## Table of volume per atom and density for crystals of space group R-3m that contain palladium

For 10 crystals of space group R-3m that contain palladium, the volume per atom and density were calculated with SevenNet-l3i5 using SevenNet, and the results are given below. Unlike the other columns, the mean atomic mass comes directly from the formula, not from the calculations.

```
crystal     mean atomic mass (u)  volume per atom (Å³)  density (g/cm³)
ZrZn2AuPd4                 105.6                16.274           10.773
NiPd                        82.6                13.425           10.212
Pd3Bi2S2                   114.5                21.247            8.947
PdPt4                      177.3                15.652           18.815
LiPd                        56.7                14.215            6.621
Pd3Bi2Te2                  141.8                22.930           10.267
Pd3Pt                      128.6                15.524           13.755
FePdSi4                     45.8                14.230            5.341
CoPd                        82.7                13.473           10.190
Pd3Bi2O2                   109.9                18.986            9.611
```

The largest volume per atom in the table belongs to Pd3Bi2Te2 (22.930 Å³), the smallest to NiPd (13.425 Å³). Where the volume per atom is larger, the mean atomic mass is usually higher too.

Pd3Bi2S2 has a larger volume per atom than PdPt4 (21.247 Å³ against 15.652 Å³), yet its mean atomic mass is lower: 114.5 u against 177.3 u. The mean volume per atom is 21.054 Å³ among the 3 crystals that contain bismuth and 14.685 Å³ among the others.